### Formation energy, net spin moment per atom and density for a set of crystals of space group C2/m

The table below gives the formation energy, net spin moment per atom and density of 10 crystals of space group C2/m, calculated with PBEsol in VASP.

| crystal | formation energy (eV/atom) | net moment per atom (μB) | density (g/cm³) |
|---|---|---|---|
| Fe2N2O7 | −0.2729 | 0.746 | 4.211 |
| Na2RuO3 | −1.3808 | 0.330 | 4.850 |
| Li3Co2AgO6 | −1.3226 | 0.027 | 5.178 |
| Na2IrO3 | −1.2538 | 0.165 | 7.000 |
| TaV2CrC4 | −0.3705 | 0.146 | 8.537 |
| Mn2Fe3 | 0.0682 | 1.612 | 8.601 |
| Fe2Co3 | 0.0487 | 1.932 | 8.933 |
| Fe2Ni5 | −0.0402 | 1.166 | 9.065 |
| FeNi4 | −0.0286 | 1.008 | 9.162 |
| CoAgAu2 | 0.2255 | 0.429 | 15.039 |

- The net spin moment per atom and the formation energy tend to rise together: crystals with a larger net spin moment per atom mostly show a higher formation energy.
- An exception can be seen in Fe2Ni5, whose net spin moment per atom (1.166 μB) is larger than that of CoAgAu2 (0.429 μB), while its formation energy (−0.0402 eV/atom) is lower than that of CoAgAu2 (0.2255 eV/atom).
- Another exception is Na2RuO3, whose net spin moment per atom of 0.330 μB is larger than that of TaV2CrC4 (0.146 μB), while its formation energy (−1.3808 eV/atom) is nonetheless lower than the value for TaV2CrC4 (−0.3705 eV/atom).
- At 1.932 μB, the net spin moment per atom of Fe2Co3 is the largest in the table. That of Li3Co2AgO6, at 0.027 μB, is the smallest.
- The 5 crystals that contain iron have a mean net spin moment per atom of 1.293 μB, the others one of 0.219 μB.